**On the elastic constant C44 and maximum zone-centre phonon frequency without LO shift of crystals of space group P4/mmm that contain cobalt**

Calculations with MACE-MPA-0 in MACE gave the elastic constant C44 and maximum zone-centre phonon frequency without LO shift of 9 crystals of space group P4/mmm that contain cobalt, which are collected in the table below.

| crystal | C44 (GPa) | max. phonon at Γ, no LO shift (cm⁻¹) |
|---|---|---|
| TiNbCo6 | 135.7 | 274.99 |
| Al2CoPt | 95.9 | 324.57 |
| Al5CoW2 | 89.6 | 347.85 |
| MnCo2Ni2W5 | 84.8 | 221.36 |
| CoRuSi4 | 83.9 | 343.09 |
| CoIrSi4 | 62.7 | 356.50 |
| Co4Ni4CN | 57.6 | 585.97 |
| Hf2VCo | 52.5 | 199.88 |
| LaGa5Co | 48.9 | 217.38 |

The maximum zone-centre phonon frequency without LO shift ranged from 199.88 cm⁻¹ for Hf2VCo to 585.97 cm⁻¹ for Co4Ni4CN. The values did not reveal any clear connection between the maximum zone-centre phonon frequency without LO shift and the elastic constant C44. With almost the same maximum zone-centre phonon frequency without LO shift (221.36 cm⁻¹ against 217.38 cm⁻¹), MnCo2Ni2W5 and LaGa5Co still differed markedly in elastic constant C44 (84.8 GPa against 48.9 GPa).